This table covers 18 films with (100) faces. The columns give work function and density of states near the Fermi level, calculated with r2SCAN in GPAW 26.7.0. The structures used here come from a relaxation with PBEsol. That step came first.

| crystal | crystal structure | film | work function (eV) | DOS within 0.2 eV of the Fermi level (states/eV per atom) |
|---|---|---|---|---|
| TiSi(100) | Cmmm | 7.2 Å | 3.871 | 0.611 |
| ZrHfN2(100) | Pmmn | 7.9 Å | 3.967 | 0.473 |
| TaMoC2(100) | Imm2 | 8.8 Å | 4.020 | 0.502 |
| ZrTiSi2(100) | Pmn2_1 | 3.7 Å | 4.038 | 0.588 |
| Hf2Ge2BiSb(100) | – | 8 Å, Bi at the surface | 4.047 | 0.520 |
| HfGeTe(100) | – | 10 Å, Ge at the surface | 4.462 | 0.288 |
| WMoSi2Ge2(100) | C2/m | 16.0 Å | 4.563 | 0.292 |
| NbPd3(100) | I4/mmm | 5.8 Å | 4.567 | 0.927 |
| MoAs2(100) | C2/m | 15.8 Å | 4.573 | 0.472 |
| CoPdGe2(100) | Pmn2_1 | 5.1 Å | 4.604 | 0.626 |
| ZrCuSiAs(100) | P4/nmm | 5.5 Å | 4.631 | 0.564 |
| Al3Cu2Ir(100) | Cmmm | 6.3 Å | 4.658 | 0.290 |
| HfNi2Si2(100) | I4/mmm | 7.4 Å | 4.765 | 0.763 |
| InAu3(100) | – | 7 Å, Au at the surface | 4.795 | 0.412 |
| MoGe2(100) | Pnma | 12.6 Å | 4.878 | 0.440 |
| PdPtSiGe(100) | Pmn2_1 | 3.6 Å | 4.942 | 0.529 |
| Au3Pd(100) | I4/mmm | 4.1 Å | 5.395 | 0.441 |
| RuWO4(100) | Cmmm | 10.1 Å | 5.750 | 0.531 |

Here the work function says little about the density of states near the Fermi level. No clear trend is seen. NbPd3(100) has the highest density of states near the Fermi level in the table, 0.927 states/eV per atom. The lowest density of states near the Fermi level belongs to HfGeTe(100), with 0.288 states/eV per atom.